This table holds 8 crystals that contain potassium. For each one it gives the formation energy, elastic constant C11 and minimum optical phonon frequency, as calculated with MACE-MPA-0+D3(BJ) in MACE 0.3.16.

```
crystal	structure	formation energy (eV/atom)	C11 (GPa)	min. optical phonon at Γ (cm⁻¹)
KScTi2O6	P4/mmm	-3.009	310.26	-264
KLaSn2O6	P4/mmm	-2.392	289.36	63
KLiNb2O6	R3	-2.608	123.97	75
K2Hg2SbP	P-6m2	-0.272	82.26	-37
KNbS3	R3m	-1.057	77.47	78
K2ZnH2Br2	P4/mmm	-0.898	47.88	-500
K2CaH2Br2	P4/mmm	-1.307	45.34	42
K4NiPtH4	P4/mmm	-0.191	28.67	32
```

The table shows a trend. When the formation energy is higher, the elastic constant C11 is mostly lower. Compare K2Hg2SbP and K2CaH2Br2: formation energy -0.272 eV/atom and -1.307 eV/atom, elastic constant C11 82.26 GPa and 45.34 GPa. Here the crystal with the higher formation energy has the higher elastic constant C11, against the trend. The elastic constant C11 averages 241.20 GPa over the 3 crystals that contain oxygen. Over the other crystals it averages 56.32 GPa. The elastic constant C11 is highest for KScTi2O6 (310.26 GPa) and lowest for K4NiPtH4 (28.67 GPa). A negative value in this table marks an imaginary phonon frequency. An imaginary frequency means that the structure is not stable in this form.